### Lattice parameter c and density of crystals of the WC type

Each of the 17 crystals of the WC type in the table was calculated with PBEsol using VASP, and the columns give their lattice parameter c and density.

| crystal | c (Å) | density (g/cm³) |
|---|---|---|
| LiIr | 4.36 | 12.581 |
| InSb | 5.50 | 7.556 |
| ZrSe | 3.60 | 7.263 |
| IrRu | 4.31 | 17.776 |
| SiSb | 4.97 | 5.854 |
| TaCo | 4.10 | 14.107 |
| GaN | 2.66 | 6.980 |
| TiTa | 4.82 | 10.939 |
| MgCo | 4.24 | 4.979 |
| LiAl | 4.60 | 1.769 |
| ZnGa | 5.04 | 6.920 |
| RuSi | 3.60 | 8.196 |
| YSc | 5.32 | 4.064 |
| WGe | 3.58 | 13.626 |
| PbSb | 5.81 | 9.715 |
| AlRh | 3.83 | 7.787 |
| MnPd | 4.23 | 9.247 |

The density does not follow the lattice parameter c in any recognisable way here.